The following data cover 8 crystals of the CsCl type. Their density of states near the Fermi level, volume per atom and Fermi velocity were calculated with LDA, using GPAW 26.7.0.

\begin{tabular}{lrrr}
\hline
crystal & DOS within 0.2 eV of the Fermi level (states/eV per atom) & volume per atom (Å³) & mean Fermi velocity (×10⁵ m/s) \\
\hline
CeTe & 4.2 & 26.360 & 1.007 \\
ScCd & 1.1 & 20.246 & 3.203 \\
RuMo & 2.1 & 14.235 & 3.346 \\
TiNi & 1.3 & 12.666 & 3.568 \\
YRh & 0.5 & 18.871 & 4.840 \\
LuRu & 1.0 & 17.192 & 4.925 \\
LuAu & 0.5 & 20.414 & 7.280 \\
LiBi & 0.3 & 22.003 & 14.397 \\
\hline
\end{tabular}

The volume per atom ranges from 12.666 Å³ for TiNi to 26.360 Å³ for CeTe. Within this set of crystals, the volume per atom cannot be read off from the density of states near the Fermi level.